**Crystals that contain oxygen: density and volume per atom**

Below are PET-OMat-S values of density and volume per atom for 11 crystals that contain oxygen, obtained with UPET. The column of mean atomic mass follows directly from each formula.

```
crystal	structure	density (g/cm³)	volume per atom (Å³)	mean atomic mass (u)
LaBiO3	R3c	7.5	17.512	79.2
KInO2	R-3m	5.1	15.093	46.5
SrSnO3	Imma	6.1	13.791	50.9
CuSeO4	Cmcm	4.5	12.699	34.4
SrHfCuO4	I4mm	7.4	12.634	56.2
MnFe2BiO6	R3	6.6	11.918	47.2
TiFe2O5	Cmcm	4.2	11.802	29.9
TiTa2CrO8	Imm2	7.1	11.418	49.1
ZrHf3O8	Pmm2	9.2	11.324	62.9
LuAlO3	Imma	8.2	10.111	50.0
FeNiO2	R-3m	6.1	10.007	36.6
```

Crystals with a higher mean atomic mass mostly have a higher density as well. SrSnO3 and TiTa2CrO8 run against this trend. The mean atomic mass of SrSnO3 is higher (50.9 u against 49.1 u), but its density is lower (6.1 g/cm³ against 7.1 g/cm³). Despite heavier atoms, SrSnO3 falls below TiTa2CrO8 in density since its volume per atom, 13.791 Å³, is larger than 11.418 Å³. Despite similar mean atomic masses, 50.9 u and 50.0 u, the density of SrSnO3 (6.1 g/cm³) differs clearly from that of LuAlO3 (8.2 g/cm³).